This table gathers calculated values of the defect formation energy, maximum atomic spin moment and gap between filled and empty levels for 9 point defects in crystals that contain potassium. All of them come from PBEsol calculations run in Quantum ESPRESSO.

| crystal | crystal structure | defect | defect formation energy (eV) | max. spin moment of an atom (μB) | gap between filled and empty levels (eV) |
|---|---|---|---|---|---|
| CsRbKCrF6 | F-43m | Cs-on-Rb antisite, cell of 40 atoms | -0.161 | 2.35 | 2.29 |
| K3Ta2NbO9 | P4/mmm | F interstitial, cell of 31 atoms | 0.807 | 0.48 | 1.10 |
| K2TiF6 | P-3m1 | F interstitial, cell of 28 atoms | 0.882 | 0.36 | 0.84 |
| CsKH2F4 | I422 | Cs vacancy, −1.5% biaxial strain in the (001) plane, cell of 31 atoms | 6.465 | 0.08 | 0.00 |
| CsKF2 | P4/mmm | K vacancy, cell of 31 atoms | 4.801 | 0.08 | 0.00 |
| K2AlF5 | P4/mmm | K vacancy, cell of 31 atoms | 6.579 | 0.06 | 0.00 |
| KNa4Cl5 | Immm | Cl vacancy (site 3 of 3), cell of 29 atoms | 4.357 | 0.02 | 0.18 |
| K2BrCl | P4/mmm | Br vacancy, cell of 31 atoms | 4.205 | 0.02 | 0.19 |
| CsKHCl | P4mm | H vacancy, cell of 31 atoms | 0.797 | 0.02 | 0.48 |

The two properties tend to move in opposite directions: where the gap between filled and empty levels is larger, the defect formation energy is usually lower. One exception is the F interstitial in K3Ta2NbO9 compared with the H vacancy in CsKHCl. Although the gap between filled and empty levels of the F interstitial in K3Ta2NbO9 is larger, at 1.10 eV against 0.48 eV, its defect formation energy of 0.807 eV is higher than the 0.797 eV of the H vacancy in CsKHCl.

All defects are treated as neutral, with energies given for atoms exchanged with the pure elements.